We calculated the effective electron mass and electronic permittivity of 10 crystals of space group P4mm with PBE+D3(BJ), using VASP 6.6.1, and the results are given below.

```
crystal    electron mass (mₑ)  electronic relative permittivity
Sb2IBrO2                0.363                             8.266
SrSnO2                  0.445                             7.872
LiAsO2                  0.416                             6.946
LiBiO2                  0.608                             6.620
ZnSnO2                  0.435                             6.142
Ag2ICl                  0.212                             5.775
CaSnO2                  0.405                             5.726
LuScCl2O2               1.892                             4.369
Ca2H2BrCl               0.677                             3.986
MgGeO3                  0.239                             3.724
```

No clear relation between effective electron mass and electronic permittivity showed up in this table. For the crystals that contain chlorine, 3 in all, the mean effective electron mass came to 0.927 mₑ. The others averaged 0.416 mₑ.